**Table of volume per atom and formation energy for crystals that contain indium**

The following values of volume per atom and formation energy for 16 crystals that contain indium are calculated, not measured. The calculations used WC as implemented in SIESTA.

| crystal | structure | volume per atom (Å³) | formation energy (eV/atom) |
|---|---|---|---|
| In2B2AsP3 | Pmm2 | 18.4 | 0.07 |
| InCoNi2Sb | P3m1 | 15.3 | 0.05 |
| InCuAgAu | P4/mmm | 16.7 | −0.04 |
| InNi2CuSb | P3m1 | 15.8 | −0.05 |
| In2SbP | P-4m2 | 30.3 | −0.09 |
| Ga5InSb3AsP2 | Cm | 25.9 | −0.19 |
| GaIn3As4 | R3m | 27.4 | −0.22 |
| Ga2In2AsP3 | Pmm2 | 23.7 | −0.26 |
| Al2GaInTe3Se | Immm | 25.1 | −0.32 |
| InTlAg2S4 | I-4 | 24.8 | −0.34 |
| CaIn3 | Cu3Au type | 25.2 | −0.38 |
| Al5InAs5P | Cm | 23.7 | −0.44 |
| CuInS2 | R3m | 21.1 | −0.46 |
| Hf2InC | P6_3/mmc | 17.3 | −0.80 |
| Li5In3O4 | C2/m | 14.9 | −1.22 |
| InAsO4 | I4_1/a | 11.1 | −1.30 |

Of the crystals listed, In2B2AsP3 has the highest formation energy (0.07 eV/atom) and InAsO4 the lowest (−1.30 eV/atom). The formation energy and the volume per atom do not appear to be related in any consistent way here. Among the 4 crystals that contain antimony, the formation energy averages −0.07 eV/atom. Among the remaining crystals it averages −0.48 eV/atom.